The Young's modulus and Debye temperature of crystals that contain iridium from calculation

Below are the Young's modulus and Debye temperature of 12 crystals that contain iridium, obtained from SevenNet-l3i5 calculations in SevenNet.

| crystal | Young's modulus (GPa) | elastic Debye temperature (K) |
|---|---|---|
| LaIrGe (I4_1md) | 53.8 | 166 |
| Mn2HgIr4Ge (R-3m) | 89.7 | 193 |
| Ta2IrW (Heusler) | 119.4 | 200 |
| AgIrRu2 (C2/m) | 129.1 | 249 |
| Cu2Ir2W3Mo (Pm) | 180.0 | 273 |
| Al8Ni5Cu2Ir (Cmmm) | 89.3 | 313 |
| TiCoIr (Imma) | 168.2 | 318 |
| Ni6Ir2Si7Ge (Pm) | 138.7 | 358 |
| Co12PdIr3 (P-6m2) | 200.2 | 365 |
| IrRu11 (Pmm2) | 242.7 | 365 |
| Ni3Ir (Cu3Au type) | 255.2 | 398 |
| IrRuO4 (Cmmm) | 201.4 | 431 |

Ordered by Debye temperature, the crystals fall roughly into the same order of Young's modulus. One departure from this trend concerns Al8Ni5Cu2Ir and Ta2IrW. Although the Debye temperature of Al8Ni5Cu2Ir is higher (313 K versus 200 K), its Young's modulus is lower (89.3 GPa versus 119.4 GPa). The same irregularity appears for Ni6Ir2Si7Ge relative to Cu2Ir2W3Mo: a higher Debye temperature of 358 K, compared with 273 K, goes with a lower Young's modulus of 138.7 GPa, compared with 180.0 GPa.

These calculations say nothing about whether each crystal can be made. Some of them exist only on paper.